The Debye temperature and longitudinal speed of sound in this table belong to 15 crystals of space group Cm and result from calculations with MACE-MPA-0 in MACE 0.3.16.

| crystal | elastic Debye temperature (K) | longitudinal speed of sound (km/s) |
|---|---|---|
| TaNb3N4O4 | 438.9 | 6.852 |
| MnCo2Ni4PtB8 | 526.2 | 6.457 |
| Ta2W3N5 | 458.1 | 5.990 |
| B6Sb5As | 390.3 | 5.731 |
| Co5Cu | 450.8 | 5.675 |
| Y2HfSiO7 | 365.3 | 5.542 |
| Co2NiPt5Si8 | 385.6 | 5.364 |
| Co2Pt5IrSi8 | 376.2 | 5.298 |
| MgZn3Cd3O7 | 315.3 | 5.037 |
| Na4Mg4SbP3 | 285.6 | 4.658 |
| GaIn5As2N4 | 284.6 | 4.627 |
| MgZnSn2O6 | 324.2 | 3.850 |
| AlGa2In3Sb6 | 208.6 | 3.743 |
| In6Sb5As | 182.2 | 3.457 |
| In6Sb3As2P | 177.7 | 3.154 |

The longitudinal speed of sound ranges from 3.154 km/s for In6Sb3As2P up to 6.852 km/s for TaNb3N4O4. As the Debye temperature rises, the longitudinal speed of sound tends to rise too. Ta2W3N5 does not fit this tendency: its Debye temperature is higher than that of TaNb3N4O4 (458.1 K against 438.9 K), yet its longitudinal speed of sound is lower, 5.990 km/s against 6.852 km/s. Another exception appears for MgZnSn2O6 and Na4Mg4SbP3. The Debye temperature of MgZnSn2O6 is higher than that of Na4Mg4SbP3, at 324.2 K versus 285.6 K, but MgZnSn2O6 has a lower longitudinal speed of sound: 3.850 km/s compared with 4.658 km/s.